This section reports calculated density, volume per atom and density of states near the Fermi level for 10 crystals of space group Imm2 that contain carbon. All values were obtained with PBEsol as implemented in VASP. The calculations give no indication of whether each of these crystals can be produced. Some of them have so far been described only in theory.

| crystal | density (g/cm³) | volume per atom (Å³) | DOS within 0.2 eV of the Fermi level (states/eV per atom) |
|---|---|---|---|
| HfSi2SnC2 | 7.1 | 14.7 | 0.197 |
| SnC3 | 6.1 | 10.5 | 0.227 |
| ZrHf4CN4 | 12.5 | 11.6 | 0.281 |
| Ta3NbWC5 | 13.5 | 10.8 | 0.374 |
| TaNbWC3 | 12.7 | 10.7 | 0.389 |
| TaNbVC3 | 9.7 | 10.3 | 0.437 |
| Nb2CrCN2 | 7.7 | 10.0 | 0.460 |
| TaWC2 | 14.9 | 10.8 | 0.569 |
| Sc3CoB2C2 | 4.3 | 11.6 | 0.646 |
| Hf2SiC | 11.6 | 14.3 | 0.717 |

Of the crystals in the table, HfSi2SnC2 has the largest volume per atom at 14.7 Å³, and Nb2CrCN2 the smallest at 10.0 Å³. The density and the volume per atom do not appear to be related in any systematic way here. The relation used here is that density is the mean atomic mass over the volume per atom. A factor of 1.6605 converts the result from u per Å³ to g/cm³.